For 7 crystals that contain aluminium, the effective hole mass and band gap were computed at the optB86b-vdW level in VASP 6.6.1 and are listed here. All calculations started from structures that had been relaxed with PBEsol. The mean atomic mass needed no calculation beyond the formula.

```
crystal     structure  mean atomic mass (u)  hole mass (mₑ)  band gap (eV)
Al2GaInO6          Cm                  33.5             3.3          2.796
Al4GaInN6          Cm                  31.4             0.9          2.370
AlGaS3            R-3                  38.6             0.6          1.680
Al3AsP2            Cc                  36.3             0.3          1.508
Al3AsP2            Cm                  36.3             0.3          1.462
AlGa2In3P6       P31m                  58.1             0.2          0.997
Al2BP3          I-4m2                  26.3             0.3          0.854
```

On the whole, the band gap tended to be larger where the effective hole mass was larger. Comparing Al2BP3 with AlGa2In3P6 gave an exception. Al2BP3 had a larger effective hole mass, 0.3 mₑ against 0.2 mₑ, and still a band gap that was smaller, 0.854 eV against 0.997 eV. The effective hole mass ranged from 0.2 mₑ for AlGa2In3P6 to 3.3 mₑ for Al2GaInO6.